### Crystals of two elements: calculated shear modulus, bulk modulus and mean nearest-neighbour distance

The table below lists the calculated shear modulus, bulk modulus and mean nearest-neighbour distance of 7 crystals of two elements. All values were obtained with SOGGA11 in VASP.

| crystal | structure | shear modulus (GPa) | bulk modulus (GPa) | mean nearest-neighbour distance (Å) |
|---|---|---|---|---|
| ThBi | CsCl type | 24.7 | 81.4 | 3.3401 |
| ThBi | NiAs type | 27.5 | 70.3 | 3.2343 |
| CoSi2 | fluorite | 58.5 | 160.4 | 2.3363 |
| HfN | NiAs type | 179.0 | 277.2 | 2.2640 |
| TaN | rock salt | 142.6 | 349.5 | 2.1995 |
| HfN | rock salt | 189.1 | 283.1 | 2.2606 |
| TaAs | rock salt | 53.8 | 153.3 | 2.6523 |

Crystals with a larger mean nearest-neighbour distance tend to have a lower shear modulus. Compare HfN (NiAs type) with TaN. The mean nearest-neighbour distance is larger for HfN (NiAs type) (2.2640 Å against 2.1995 Å), but the shear modulus of HfN (NiAs type) is higher (179.0 GPa against 142.6 GPa). Among these crystals, HfN (rock salt) has the highest shear modulus at 189.1 GPa, while ThBi (CsCl type) has the lowest at 24.7 GPa. Of the entries, 3 crystals contain nitrogen, and their mean shear modulus is 170.2 GPa, whereas the remaining crystals average 41.1 GPa.